VASP calculations at the PW91 level supplied the density, volume per atom and formation energy of the 7 crystals that contain copper collected here. Unlike the other columns, the mean atomic mass comes straight from the formula rather than from the calculations.

```
crystal,structure,density (g/cm³),mean atomic mass (u),volume per atom (Å³),formation energy (eV/atom)
Li2Cu,R3m,2.975,26,14.4,0.0170
KCuO,half-Heusler,3.890,40,16.9,-0.2044
Al3Ni2Cu,P4mm,5.671,44,12.8,-0.4280
FeCu5Sn6,R-3,7.865,90,19.1,0.0075
Cu3AuSb4,P2/m,8.617,109,21.1,0.0038
CuAuSn2,P-3m1,9.576,124,21.6,-0.1201
Cu2AuBi3,P-3m1,11.209,159,23.5,0.0365
```

Sort the rows by density or by mean atomic mass, and the sequence comes out identical either way. Across the table, densities run from 2.975 g/cm³ for Li2Cu to 11.209 g/cm³ for Cu2AuBi3. Averaged over the 3 crystals that contain gold, the density comes to 9.801 g/cm³. For the others it is 5.100 g/cm³.